**Density and mean nearest-neighbour distance of crystals of the NiAs type**

Below are density and mean nearest-neighbour distance of 9 crystals of the NiAs type. They come from HSE06 calculations run in the unnamed code. No calculation was needed for the mean atomic mass. The formula gives it.

\begin{tabular}{lrrr}
\hline
crystal & mean atomic mass (u) & density (g/cm³) & mean nearest-neighbour distance (Å) \\
\hline
CuSn & 91 & 8.0 & 2.620 \\
MoP & 63 & 7.5 & 2.440 \\
HfS & 105 & 10.4 & 2.606 \\
ZnTe & 96 & 6.7 & 2.877 \\
PdPb & 157 & 11.9 & 2.804 \\
NiS & 45 & 5.8 & 2.353 \\
AuSn & 158 & 11.4 & 2.835 \\
BeSe & 44 & 5.0 & 2.445 \\
CaTe & 84 & 4.2 & 3.203 \\
\hline
\end{tabular}

On the whole, the density follows the mean atomic mass upward. One exception involves CaTe and NiS. Of the two, CaTe has the higher mean atomic mass, 84 u to 45 u. Its density, at 4.2 g/cm³, is lower than the 5.8 g/cm³ of NiS. Despite its heavier atoms, CaTe has the lower density. Its volume per atom is 32.79 Å³, while that of NiS is 13.01 Å³. The extra volume outweighs the extra mass. PdPb has the highest density in the table, at 11.9 g/cm³. CaTe has the lowest, at 4.2 g/cm³.